## Table of bulk modulus and mean nearest-neighbour distance for crystals that contain aluminium

I have now computed bulk modulus and mean nearest-neighbour distance for 8 crystals that contain aluminium with optB88-vdW, running VASP 6.6.1, and the results are collected in the following table. The column of mean atomic mass is derived from the formula of each crystal rather than calculated.

<table>
<tr><th>crystal</th><th>structure</th><th>bulk modulus (GPa)</th><th>mean nearest-neighbour distance (Å)</th><th>mean atomic mass (u)</th></tr>
<tr><td>AlN</td><td>P-6m2</td><td>100.2</td><td>1.8157</td><td>20</td></tr>
<tr><td>ScAl</td><td>CsCl type</td><td>76.5</td><td>2.9190</td><td>36</td></tr>
<tr><td>YAl3</td><td>Cu3Au type</td><td>71.5</td><td>3.0171</td><td>42</td></tr>
<tr><td>AlNi</td><td>R-3m</td><td>141.0</td><td>2.4990</td><td>43</td></tr>
<tr><td>AlNi</td><td>P4/mmm</td><td>158.9</td><td>2.5004</td><td>43</td></tr>
<tr><td>AlNi</td><td>CsCl type</td><td>158.6</td><td>2.5007</td><td>43</td></tr>
<tr><td>AlCo</td><td>CsCl type</td><td>181.6</td><td>2.4629</td><td>43</td></tr>
<tr><td>AlCo3</td><td>Cu3Au type</td><td>188.4</td><td>2.5193</td><td>51</td></tr>
</table>

Among these results, YAl3 has the lowest bulk modulus (71.5 GPa) and AlCo3 the highest bulk modulus (188.4 GPa). Broadly, a crystal with a higher bulk modulus also has a higher mean atomic mass in these results. The trend does not hold for AlN and YAl3. Although the bulk modulus of AlN is higher (100.2 GPa compared with 71.5 GPa), its mean atomic mass of 20 u is lower than the 42 u of YAl3.